## Effective hole mass and entropy at 298 K of crystals of space group R-3

Calculated effective hole mass and entropy at 298 K for 9 crystals of space group R-3. Method PBEsol, program VASP 6.6.1.

| crystal | hole mass (mₑ) | entropy at 298 K (J/(K·mol of atoms)) |
|---|---|---|
| CaZnC2O6 | 2.18 | 17.4 |
| TiZnO3 | 1.42 | 18.6 |
| ZnGeO3 | 2.11 | 17.8 |
| CaSnB2O6 | 2.44 | 15.2 |
| MgGeO3 | 2.00 | 14.2 |
| CaCdC2O6 | 1.94 | 18.9 |
| MgGeS3 | 0.66 | 26.5 |
| MgSiS3 | 0.67 | 22.3 |
| ZnCdC2O6 | 1.70 | 17.8 |

In most rows a larger effective hole mass goes with a lower entropy at 298 K. Exception: CaZnC2O6 has the larger effective hole mass (2.18 mₑ vs 2.00 mₑ for MgGeO3), but its entropy at 298 K is higher (17.4 J/(K·mol of atoms) vs 14.2 J/(K·mol of atoms)).

Caveat: some of these crystals exist only on paper, and calculations of this kind do not show which of them can be made.